The table lists the density of states near the Fermi level and defect formation energy of 12 point defects in crystals that contain tungsten. The values were calculated with PBE+D3(BJ) in GPAW 26.7.0.

```
crystal    crystal structure                                               defect  DOS within 0.4 eV of the Fermi level (states/eV per atom)  defect formation energy (eV)
TaWS4                  P-6m2                   Ta-on-W antisite, cell of 24 atoms                                                        0.4                         −0.71
W3MoTe8                   Pm           Te vacancy (site 3 of 8), cell of 23 atoms                                                        0.4                          3.14
TaWTeSe3                P3m1                         Te vacancy, cell of 23 atoms                                                        0.4                          1.97
TaWMo2S8                Pmm2     S-on-Mo antisite (site 2 of 2), cell of 24 atoms                                                        0.4                          5.60
TiWMo2Se8              P-6m2                  Ti-on-Mo antisite, cell of 36 atoms                                                        0.3                         −0.41
NbWS4                  P-6m2                   W-on-Nb antisite, cell of 24 atoms                                                        0.3                          0.55
NbW2MoSe8               Pmm2     Mo-on-W antisite (site 1 of 2), cell of 24 atoms                                                        0.3                         −0.36
NbWMo2S8                Pmm2  S vacancy (next to 2 Mo and 1 Nb), cell of 23 atoms                                                        0.2                          3.12
NbW2MoS8                Pmm2     Mo-on-W antisite (site 2 of 2), cell of 24 atoms                                                        0.2                         −0.18
ReWMo2S8                Pmm2    Re-on-Mo antisite (site 1 of 2), cell of 24 atoms                                                        0.2                          1.55
NbWSeS3                 P3m1                     O interstitial, cell of 25 atoms                                                        0.2                         −0.23
NbW3Se8                 Pmm2    Nb-on-Se antisite (site 2 of 4), cell of 24 atoms                                                        0.2                          3.17
```

Of the crystals in the table, the S-on-Mo antisite in TaWMo2S8 has the highest defect formation energy, at 5.60 eV. The Ta-on-W antisite in TaWS4 has the lowest, at −0.71 eV. Knowing the defect formation energy of a crystal in this table says little about its density of states near the Fermi level. The Te vacancy in W3MoTe8 and the S vacancy in NbWMo2S8 show how the density of states near the Fermi level can differ at a similar defect formation energy. The defect formation energy is 3.14 eV and 3.12 eV. The density of states near the Fermi level is 0.4 states/eV per atom and 0.2 states/eV per atom.

Each defect is neutral. Its energy is given for atoms exchanged with the pure elements.